### Table: density of states near the Fermi level and Fermi velocity of crystals of three elements

Calculations with PW91 in GPAW gave the density of states near the Fermi level and Fermi velocity listed here. The table holds 19 crystals of three elements. The structures used here come from an earlier relaxation with PBE. Note on the mass column: it is taken from the formula, not from the calculations.

| crystal | structure | DOS within 0.2 eV of the Fermi level (states/eV per atom) | mean atomic mass (u) | mean Fermi velocity (×10⁵ m/s) |
|---|---|---|---|---|
| CoNiPd | P3m1 | 1.253 | 75 | 2.9 |
| Co2PCl | P-4m2 | 1.186 | 46 | 1.6 |
| TaNbRu2 | Pmmm | 1.122 | 119 | 4.0 |
| CoCuPd | P3m1 | 1.048 | 76 | 3.1 |
| MgRuAs2 | R3m | 0.920 | 69 | 3.3 |
| TiTaRu2 | P4/mmm | 0.836 | 108 | 3.1 |
| TiNbN2 | P3m1 | 0.708 | 42 | 2.8 |
| AlWN2 | P3m1 | 0.686 | 60 | 2.4 |
| HfNbN2 | P3m1 | 0.678 | 75 | 2.8 |
| TaMoN | R3m | 0.626 | 97 | 3.8 |
| ScAlBi2 | R-3m | 0.556 | 122 | 5.0 |
| ZrWGe | P3m1 | 0.540 | 116 | 3.6 |
| KInPt | half-Heusler | 0.471 | 116 | 4.5 |
| AlInNi2 | P4/mmm | 0.445 | 65 | 7.0 |
| Al2RhRu | P4/mmm | 0.432 | 64 | 5.2 |
| ZrNbN2 | R-3m | 0.376 | 53 | 8.1 |
| InCuO2 | P4mm | 0.372 | 53 | 4.9 |
| Li2MgCd | Heusler | 0.366 | 38 | 9.7 |
| Cd2BiCl | R-3m | 0.330 | 117 | 6.8 |

Crystals with a higher Fermi velocity mostly have a lower density of states near the Fermi level. TaNbRu2 and HfNbN2 are one exception. The Fermi velocity of TaNbRu2 is higher (4.0 ×10⁵ m/s against 2.8 ×10⁵ m/s). But its density of states near the Fermi level is higher (1.122 states/eV per atom against 0.678 states/eV per atom). CoNiPd has the highest density of states near the Fermi level, at 1.253 states/eV per atom. Cd2BiCl has the lowest, at 0.330 states/eV per atom.